# A table of defect formation energy and density of states near the Fermi level for point defects in crystals that contain palladium

The defect formation energy and density of states near the Fermi level of 12 point defects in crystals that contain palladium were calculated with r2SCAN in VASP, and the results are collected in the following table.

| crystal | crystal structure | defect | defect formation energy (eV) | DOS within 0.4 eV of the Fermi level (states/eV per atom) |
|---|---|---|---|---|
| PdGe | Pnma | B interstitial, cell of 33 atoms | 2.76 | 0.31 |
| Pd5PtSi3 | Amm2 | Pd-on-Si antisite (next to 8 Pd and 1 Pt), cell of 36 atoms | 2.54 | 0.32 |
| LaPd2Ge2 | I4/mmm | La-on-Pd antisite, cell of 25 atoms | 1.54 | 0.43 |
| PdTe | NiAs type | Te-on-Pd antisite, cell of 32 atoms | 1.54 | 0.51 |
| TlPd3 | I4/mmm | Tl-on-Pd antisite (site 3 of 3), cell of 32 atoms | 1.53 | 0.35 |
| BaPd2As2 | P4/mmm | As-on-Pd antisite, cell of 30 atoms | 1.46 | 0.35 |
| ScPd6Sb | P4/mmm | O interstitial, cell of 33 atoms | 0.10 | 0.41 |
| Al3Pd2 | P-3m1 | Al-on-Pd antisite, cell of 30 atoms | 0.01 | 0.20 |
| Pd2Si | Pnma | Si vacancy, cell of 23 atoms | −0.08 | 0.27 |
| HgPd | P4/mmm | Pd-on-Hg antisite, cell of 32 atoms | −0.52 | 0.28 |
| BaPd2 | cubic Laves | O interstitial, cell of 25 atoms | −1.09 | 0.30 |
| La3Pd4 | R-3 | O interstitial, cell of 29 atoms | −3.98 | 0.51 |

Compare the Te-on-Pd antisite in PdTe and the Tl-on-Pd antisite in TlPd3. Their defect formation energy is almost equal (1.54 eV and 1.53 eV), while the density of states near the Fermi level is 0.51 states/eV per atom for the first and 0.35 states/eV per atom for the second. If we compare the defect formation energy with the density of states near the Fermi level, no clear pattern emerges from these crystals.

The defects are neutral, and their energies refer to atoms exchanged with the pure elements.